The defect formation energy, density of states near the Fermi level and maximum shift of a host atom of hydrogen interstitials

The table below holds the defect formation energy, density of states near the Fermi level and maximum shift of a host atom of 18 hydrogen interstitials. All values were calculated with r2SCAN in the unnamed plane-wave code.

\begin{tabular}{lrrrrr}
\hline
crystal & crystal structure & defect & defect formation energy (eV) & DOS within 0.4 eV of the Fermi level (states/eV per atom) & max. shift of a host atom (Å) \\
\hline
WB4 & Immm & H interstitial, cell of 41 atoms & 1.6 & 0.100 & 0.11 \\
Zr3Hf2N5 & C2/m & H interstitial, cell of 31 atoms & 1.3 & 0.296 & 0.15 \\
Zr5C3N2 & R-3m & H interstitial, cell of 41 atoms & 1.1 & 0.225 & 0.10 \\
ScN & rock salt & H interstitial, cell of 33 atoms & 1.1 & 0.069 & 0.13 \\
TiSiGe & Fdd2 & H interstitial, cell of 37 atoms & 0.5 & 0.315 & 0.16 \\
SiSn & Ama2 & H interstitial, cell of 49 atoms & 0.4 & 0.332 & 0.34 \\
Mg3ZnIn2 & P-62m & H interstitial, cell of 37 atoms & 0.3 & 0.382 & 0.23 \\
AlNi & R-3m & H interstitial, +1.6\% biaxial strain in the (0001) plane, cell of 33 atoms & 0.2 & 0.420 & 0.08 \\
Zr2SiC & Pmc2\_1 & H interstitial, cell of 33 atoms & 0.2 & 0.298 & 0.11 \\
WMoC & I-4m2 & H interstitial, cell of 31 atoms & 0.1 & 0.378 & 0.05 \\
WN & wurtzite & H interstitial, cell of 37 atoms & -0.1 & 0.584 & 0.06 \\
TaNbCN & Pmm2 & H interstitial, cell of 33 atoms & -0.2 & 0.447 & 0.05 \\
La3AlO & Pm-3m & H interstitial, cell of 41 atoms & -0.2 & 0.653 & 0.11 \\
TaMoC2 & P-6m2 & H interstitial, cell of 37 atoms & -0.3 & 0.436 & 0.06 \\
Zr2Fe & I4/mcm & H interstitial, cell of 25 atoms & -0.4 & 0.953 & 0.04 \\
Li7Mg & P-6m2 & H interstitial, cell of 49 atoms & -0.4 & 0.400 & 0.14 \\
Nb & bcc & H interstitial, cell of 33 atoms & -0.5 & 1.262 & 0.07 \\
Ti & fcc & H interstitial, cell of 37 atoms & -0.8 & 1.503 & 0.03 \\
\hline
\end{tabular}

Of the crystals listed, the H interstitial in Ti has the highest density of states near the Fermi level, at 1.503 states/eV per atom, and the H interstitial in ScN the lowest density of states near the Fermi level, at 0.069 states/eV per atom. On the whole, the density of states near the Fermi level falls as the defect formation energy rises, though not in every case. A counterexample is the H interstitial in WN, whose defect formation energy of −0.1 eV is higher than the −0.4 eV of the H interstitial in Li7Mg, while its density of states near the Fermi level, 0.584 states/eV per atom, is higher than the 0.400 states/eV per atom found for the H interstitial in Li7Mg. Defect energies are given for neutral defects, with atoms exchanged with the pure elements.